The band gaps of 8 crystals of three elements were calculated with G0W0@PBE in VASP 6.6.1, and the results are collected in the following table. Prior to these calculations, all structures were relaxed with PBEsol. Unlike the other columns, the mean atomic mass is determined by the formula alone and was not calculated.

| crystal | band gap (eV) | mean atomic mass (u) |
|---|---|---|
| NbCu3S4 (P-43m) | 2.60 | 51.47 |
| CaTiO3 (R3m) | 4.07 | 27.19 |
| Na3PS4 (I-43m) | 3.95 | 28.52 |
| ZrGeO4 (P4/nbm) | 5.22 | 37.98 |
| BaLiAs (P6_3/mmc) | 1.34 | 73.06 |
| Bi2SO2 (P-3m1) | 2.06 | 96.40 |
| Ga4As3P (Cm) | 1.49 | 66.83 |
| GePbC2 (P-4m2) | 0.94 | 75.96 |

A larger band gap is, for most entries, accompanied by a lower mean atomic mass. The trend does not hold for Bi2SO2 and BaLiAs. Although the band gap of Bi2SO2, 2.06 eV, is larger than that of BaLiAs, 1.34 eV, the mean atomic mass of Bi2SO2 (96.40 u) is higher than that of BaLiAs (73.06 u). No crystal in the table exceeds the band gap of ZrGeO4 (5.22 eV), and none falls below that of GePbC2 (0.94 eV). The mean band gap is 3.78 eV for the 3 crystals that contain oxygen and 2.06 eV for all other crystals in the table.